**Results for sheets that contain sulfur: electron affinity and band gap**

The table below lists the electron affinity and band gap of 14 sheets that contain sulfur, all calculated with rev-vdW-DF2 in VASP 6.6.1.

```
crystal,form,electron affinity (eV),band gap (eV)
Hf4TiSnS12,2 layers,6.1,0.45
HfS3,single layer,5.0,1.07
CdSnP2S6,3 layers,4.3,1.52
PdPtS4,2 layers,5.5,0.26
MnPtS4,single layer,5.8,0.50
PdS2,4 layers,4.9,0.25
W3Se4S2,single layer,3.8,1.67
GePbS3,2 layers,4.2,1.87
HfTiSe2S2,single layer,5.6,0.00
GaS,"turned 180°, S over a hollow",4.1,2.03
WS2,"turned 180°, S over W",4.1,1.42
NbS2Br2,2 layers,4.2,1.48
SnS2,4 layers,5.5,1.31
HfSn2S6,2 layers,5.9,0.89
```

Of the crystals in the table, Hf4TiSnS12 had the largest electron affinity (6.1 eV) and W3Se4S2 the smallest electron affinity (3.8 eV). Crystals with a larger band gap mostly had a smaller electron affinity. One case ran the other way: HfSn2S6, with the larger band gap (0.89 eV against 0.25 eV for PdS2), had an electron affinity of 5.9 eV, larger than the 4.9 eV of PdS2. The comparison of Hf4TiSnS12 with HfTiSe2S2 likewise gave an exception. With 0.45 eV, Hf4TiSnS12 had the larger band gap (0.00 eV for HfTiSe2S2), but its electron affinity (6.1 eV) was larger than that of HfTiSe2S2 (5.6 eV). Mean electron affinity: 5.7 eV for the 4 crystals that contain hafnium, 4.6 eV for the others.